### Table of elastic constant C44 and bulk modulus: crystals of space group P-6m2

This entry records elastic constant C44 and bulk modulus for 19 crystals of space group P-6m2. None of the values are measured: each comes from a PET-OMAD-S calculation in UPET.

```
crystal      C44 (GPa)  bulk modulus (GPa)
ZrHf3N4         139.36              241.39
InCuPd2          50.79              130.93
Pt6RhIr          33.08              283.91
Li2AgAuSn2        8.71               62.92
LuMg6Hf          24.78               47.68
Ba2Hf2P3Cl3       2.04               32.27
Cd3Sn3B2C2       25.03               86.80
Cd4P2Se           3.22               46.32
TaW4CN4         139.91              356.14
Ti4HgPbC2        58.89              128.09
Ti2P4Te           2.13               72.68
Al3Rh            31.75               98.70
TaNb4C5          72.60              262.58
KIn6Cu4          29.30               55.53
CuRu3           103.23              257.13
CaLiY6           13.41               30.19
Pt2SnBi          37.33              121.16
VW3N4           121.60              351.24
Pd2TeSe           9.58              119.07
```

The highest elastic constant C44 in the table belongs to TaW4CN4 (139.91 GPa), and the lowest to Ba2Hf2P3Cl3 (2.04 GPa). There is a general tendency in the table for a higher bulk modulus to go with a higher elastic constant C44, although it does not hold for every pair. Ti2P4Te goes against this: its bulk modulus is higher than that of CaLiY6 (72.68 GPa against 30.19 GPa), yet its elastic constant C44 is lower (2.13 GPa against 13.41 GPa). A further case: Pd2TeSe has a higher bulk modulus than KIn6Cu4 (119.07 GPa as opposed to 55.53 GPa), and yet the elastic constant C44 of Pd2TeSe, 9.58 GPa, is lower than that of KIn6Cu4, 29.30 GPa. Splitting the table, the 3 crystals that contain nitrogen average 133.62 GPa in elastic constant C44, and the rest average 31.62 GPa.